### Computed shear modulus and longitudinal speed of sound for crystals that contain scandium

Calculations with rigid-ion Morse in LAMMPS 22 Jul 2025 gave the shear modulus and longitudinal speed of sound of 11 crystals that contain scandium, which are collected in the table below.

```
crystal,structure,shear modulus (GPa),longitudinal speed of sound (km/s)
ScAlO3,C2/m,85.15,9.15
LiScO2,P-6m2,51.48,8.76
ScAlO3,cubic perovskite,109.83,9.12
Sc2ZrO5,Cmc2_1,75.10,8.38
Sc2SiGeO7,Cm,70.52,8.24
MgSc3ZnAlO8,R3m,75.52,8.31
ScAlO3,R3c,106.20,9.43
CaSc2ZrO6,R3,79.98,8.24
MgSc2GeO6,P2_1/c,91.46,7.93
Sc2Sn2O7,Fd-3m,95.86,7.23
Sc2ZnO4,R3m,55.19,7.58
```

The values did not reveal any clear connection between the shear modulus and the longitudinal speed of sound. The highest longitudinal speed of sound in the table was that of ScAlO3 (R3c) (9.43 km/s), and the lowest was that of Sc2Sn2O7 (7.23 km/s). Splitting the table gave a mean longitudinal speed of sound of 9.00 km/s for the 4 crystals that contain aluminium and of 8.05 km/s for the others. Not all of these crystals were necessarily accessible in practice. The calculations did not address this, and some structures were purely hypothetical.